## Calculated volumes per atom of crystals of space group P-6m2 that contain nitrogen

Listed below are the volumes per atom of 9 crystals of space group P-6m2 that contain nitrogen, as calculated with PBEsol in VASP. The column for mean atomic mass comes straight from the formula of each crystal, not from the calculations.

| crystal | mean atomic mass (u) | volume per atom (Å³) |
|---|---|---|
| TaV4N5 | 45.48 | 8.87 |
| NbCrN2 | 43.23 | 9.35 |
| MgMoN2 | 37.07 | 9.89 |
| HfMo5N6 | 61.86 | 10.10 |
| Nb5MoN6 | 53.71 | 10.52 |
| ZrNb5N6 | 53.32 | 10.62 |
| HfWN2 | 97.59 | 10.77 |
| ZrNb4C2N3 | 52.89 | 11.20 |
| GdYN2 | 68.54 | 17.12 |

The largest volume per atom in the table belongs to GdYN2, at 17.12 Å³, and the smallest to TaV4N5, at 8.87 Å³. As a tendency, mean atomic mass and volume per atom rise together. Entries with a higher mean atomic mass generally show a larger volume per atom. Not every pair follows this. HfMo5N6 has a higher mean atomic mass than ZrNb4C2N3, 61.86 u against 52.89 u, yet its volume per atom is smaller: 10.10 Å³ against 11.20 Å³.